### Computed gap between filled and empty levels and substitution energy for a set of selenium-doped crystals that contain sulfur

Each row gives the calculated gap between filled and empty levels and substitution energy for one of 11 selenium-doped crystals that contain sulfur. The calculations used PBEsol, run in Quantum ESPRESSO.

| crystal | crystal structure | defect | gap between filled and empty levels (eV) | substitution energy (eV) |
|---|---|---|---|---|
| Zr3HfSi4S4 | I4mm | Se-doped, cell of 24 atoms | 0.000 | 0.62 |
| Cd2HgS3 | P3m1 | Se-doped, cell of 36 atoms | 0.139 | 0.13 |
| Be5SO4 | R3m | Se-doped, cell of 40 atoms | 0.272 | 1.95 |
| MnS | R-3m | Se-doped, cell of 28 atoms | 0.382 | 0.48 |
| Pb2TeS | R-3m | Se-doped, cell of 28 atoms | 0.389 | 0.03 |
| Sc2S3 | C2/m | Se-doped, cell of 30 atoms | 0.726 | 0.48 |
| CdS | zinc blende | Se-doped, cell of 32 atoms | 0.929 | 0.17 |
| CaPbS2 | R-3m | Se-doped, cell of 28 atoms | 1.590 | 0.25 |
| VTl3S4 | I-43m | Se-doped, cell of 32 atoms | 1.748 | 0.22 |
| MgZn2S3 | P3m1 | Se-doped, cell of 48 atoms | 2.185 | 0.59 |
| Al2CdS4 | spinel | Se-doped, cell of 28 atoms | 2.242 | 0.51 |

Within this set, the gap between filled and empty levels does not follow the substitution energy in any recognizable way. The substitution energy ranges from 0.03 eV for Se-doped Pb2TeS to 1.95 eV for Se-doped Be5SO4. Only neutral defects are considered. The pure elements serve as the reservoir for exchanged atoms.